The band gaps of crystals of space group P2_1/m

Using Quantum ESPRESSO 7.5 and LDA, we obtained the band gaps of 8 crystals of space group P2_1/m, listed in the table that follows. The crystal structures had been relaxed with r2SCAN+D3(BJ) before these calculations. Unlike the calculated values, the mean atomic mass comes from the formula rather than from the calculations.

```
crystal    band gap (eV)  mean atomic mass (u)
ScHO2               3.94                  19.5
AgCNO               3.03                  37.5
AgCSN               1.74                  41.5
HfS3                0.94                  68.7
W2SeS3              0.87                  90.5
Mo2TeSe2S           0.78                  84.9
ReWS4               0.00                  83.0
WMoTe4              0.00                 131.7
```

- The mean band gap is 0.29 eV among the 3 entries that contain tungsten and 2.09 eV among those that do not.
- Crystals with a higher mean atomic mass mostly show a smaller band gap, although not every pair need follow this.
- Compare W2SeS3 and ReWS4. W2SeS3 has the higher mean atomic mass, 90.5 u against 83.0 u, yet the band gap of W2SeS3, at 0.87 eV, is larger than the 0.00 eV of ReWS4.